**Density, formation energy and band gap of crystals of three elements**

Computed with optB88-vdW (SIESTA 5.4.2): density, formation energy and band gap for 15 crystals of three elements.

```
crystal,structure,density (g/cm³),formation energy (eV/atom),band gap (eV)
Na5Br2Cl3,Immm,2.62,-2.063,4.4
ZrHfCl8,P2,3.43,-2.214,3.4
Mg6SbAs3,Cm,3.54,-0.617,0.7
TiSeS,P2/m,4.23,-1.482,0.0
KNbO3,P4mm,4.54,-2.885,1.4
MoSnS4,P-6m2,4.63,-0.676,0.0
Zn2SiO4,Cmmm,5.31,-2.031,1.8
La3ScO6,R3,5.84,-3.756,4.0
TaMoS4,R3m,5.97,-1.299,0.0
GeSn4C3,P3m1,6.05,0.782,0.0
Hf2TeS3,P3m1,6.51,-1.607,0.0
Hg3TeS2,P3m1,7.64,-0.342,0.0
GePb4C3,P3m1,8.39,1.233,0.0
PdBiTe,P2_13,9.23,-0.268,0.0
TaNbAs2,Imm2,9.80,-0.520,0.0
```

The density and the band gap tend to move in opposite directions: higher density, smaller band gap. An exception: La3ScO6 has a higher density than Mg6SbAs3 (5.84 g/cm³, 3.54 g/cm³), and still its band gap is larger (4.0 eV, 0.7 eV). TaNbAs2 has the highest density (9.80 g/cm³), Na5Br2Cl3 the lowest (2.62 g/cm³).